### Calculated change in volume per atom and density of states near the Fermi level for point defects in crystals that contain zirconium

We calculated change in volume per atom and density of states near the Fermi level for 13 point defects in crystals that contain zirconium. The method was PBEsol, and the program was VASP 6.6.1.

| crystal | crystal structure | defect | change in volume (%) | DOS within 0.4 eV of the Fermi level (states/eV per atom) |
|---|---|---|---|---|
| ZrTi2C | P6_3/mmc | 25% P | 4.072 | 0.90 |
| ZrMn4Al8 | I4/mmm | 6.25% Ga | -0.076 | 0.68 |
| Zr5Sb4 | P6_3/mcm | 5% Hf | -0.123 | 0.59 |
| ZrH | P4_2/mmc | 12.5% Hf | -0.638 | 0.55 |
| Zr2TiN3 | P2/m | 25% Nb | -2.197 | 0.40 |
| ZrTiH4 | C2/m | Bi-doped, cell of 24 atoms | 5.178 | 0.38 |
| ZrTi2N3 | I4/mmm | Sn-doped, cell of 30 atoms | 2.276 | 0.38 |
| Sc2ZrAs2Se2 | Pmmm | 25% Sn, +4.5% biaxial strain in the (010) plane | 0.643 | 0.33 |
| Zr2Al4C5 | R-3m | 25% Cd | 5.975 | 0.33 |
| ZrHfN2 | P-3m1 | 11.1% Ta | -0.464 | 0.32 |
| ZrN | rock salt | 6.25% B | 1.188 | 0.32 |
| ZrNb5CN5 | P3m1 | 20% O | 0.496 | 0.28 |
| Zr5HfN6 | P-6m2 | 5.56% C | 0.422 | 0.26 |

In these data, the density of states near the Fermi level does not follow the change in volume per atom in any clear way. For the 3 crystals that contain carbon, the mean change in volume per atom is 3.514 %. For the rest it is 0.621 %.